### Density of states near the Fermi level and formation energy for a set of crystals that contain aluminium

This table contains density of states near the Fermi level and formation energy of 10 crystals that contain aluminium. The values come from PBE calculations run in GPAW.

```json
[
  {"crystal": "Al2CoNi (P2_1)", "DOS within 0.2 eV of the Fermi level (states/eV per atom)": 0.80, "formation energy (eV/atom)": -0.515},
  {"crystal": "AlAu (CsCl type)", "DOS within 0.2 eV of the Fermi level (states/eV per atom)": 0.38, "formation energy (eV/atom)": -0.261},
  {"crystal": "AlGaSbP (R3m)", "DOS within 0.2 eV of the Fermi level (states/eV per atom)": 0.04, "formation energy (eV/atom)": -0.292},
  {"crystal": "AlCoAg (P3m1)", "DOS within 0.2 eV of the Fermi level (states/eV per atom)": 0.75, "formation energy (eV/atom)": 0.065},
  {"crystal": "Al5Ni (C2/m)", "DOS within 0.2 eV of the Fermi level (states/eV per atom)": 0.38, "formation energy (eV/atom)": -0.152},
  {"crystal": "TaCrAlC (P6_3mc)", "DOS within 0.2 eV of the Fermi level (states/eV per atom)": 0.58, "formation energy (eV/atom)": -0.333},
  {"crystal": "TiAlAs (Fdd2)", "DOS within 0.2 eV of the Fermi level (states/eV per atom)": 0.36, "formation energy (eV/atom)": -0.554},
  {"crystal": "Al4CuPt3 (R3)", "DOS within 0.2 eV of the Fermi level (states/eV per atom)": 0.24, "formation energy (eV/atom)": -0.834},
  {"crystal": "AlAu (R-3m)", "DOS within 0.2 eV of the Fermi level (states/eV per atom)": 0.36, "formation energy (eV/atom)": -0.303},
  {"crystal": "ZnAl (R-3m)", "DOS within 0.2 eV of the Fermi level (states/eV per atom)": 0.31, "formation energy (eV/atom)": 0.014}
]
```

Of all entries, Al2CoNi shows the highest density of states near the Fermi level (0.80 states/eV per atom) and AlGaSbP the lowest (0.04 states/eV per atom). In this table, density of states near the Fermi level and formation energy appear unrelated.